For 9 crystals that contain selenium, minimum direct gaps were calculated with r2SCAN+D3(BJ) using GPAW. The results are given below. Unlike the other quantities, the mean atomic mass requires no calculation of the crystal. It is fixed by the formula.

| crystal | minimum direct gap (eV) | mean atomic mass (u) |
|---|---|---|
| Al2SeS (P3m1) | 2.716 | 41 |
| Al8Se5S3 (Cm) | 1.755 | 44 |
| P8TeSe11 (P1) | 1.838 | 62 |
| Mo2Se3S (P-6m2) | 0.666 | 77 |
| W2SeS3 (Cm) | 1.752 | 90 |
| WMoSe4 (Pmmn) | 1.343 | 99 |
| In4Te2SeS (Cm) | 0.561 | 103 |
| W2TeSe3 (C2/m) | 1.362 | 122 |
| Bi2Sb4Te8Se (Cm) | 0.463 | 134 |

The largest minimum direct gap in the table belongs to Al2SeS (2.716 eV), the smallest to Bi2Sb4Te8Se (0.463 eV). A larger minimum direct gap is mostly accompanied by a lower mean atomic mass.

Compare W2TeSe3 (minimum direct gap 1.362 eV, mean atomic mass 122 u) with Mo2Se3S (minimum direct gap 0.666 eV, mean atomic mass 77 u). Here the crystal with the larger minimum direct gap has the higher mean atomic mass. A close match in minimum direct gap between Al8Se5S3 and W2SeS3 (1.755 eV, 1.752 eV) is accompanied by a clear difference in mean atomic mass (44 u, 90 u).